The table below lists the change in volume per atom and density of states near the Fermi level of 10 point defects in crystals that contain niobium, all calculated with r2SCAN in the unnamed plane-wave code.

```
crystal    crystal structure                                           defect  change in volume (%)  DOS within 0.4 eV of the Fermi level (states/eV per atom)
Ti5Nb                 P6/mmm                       Sc-doped, cell of 36 atoms                  0.94                                                       1.12
NbIr                  P4/mmm                        V-doped, cell of 32 atoms                 −0.73                                                       0.80
Nb4CN2                 I-4m2                        P-doped, cell of 35 atoms                  2.68                                                       0.45
Nb5C2N3                P-6m2                       Cl-doped, cell of 40 atoms                  1.80                                                       0.33
TiTaNb2N4               P3m1  25% C, +1.5% biaxial strain in the (0001) plane                 −0.33                                                       0.31
NbAu2                 P6/mmm                                         8.33% Pt                 −0.67                                                       0.30
NbPt2Si3              Pmc2_1                       Ta-doped, cell of 24 atoms                 −0.11                                                       0.29
Nb4N5                   I4/m                                             5% P                  2.89                                                       0.26
Ba2Nb5O9              P4/mmm                       Ta-doped, cell of 32 atoms                 −0.16                                                       0.18
Ta2Nb3N5               P-6m2                       Mo-doped, cell of 40 atoms                 −0.37                                                       0.07
```

We see no clear connection between the density of states near the Fermi level and the change in volume per atom here. The change in volume per atom ranges from −0.73 % for V-doped NbIr up to 2.89 % for Nb4N5 with 5% P.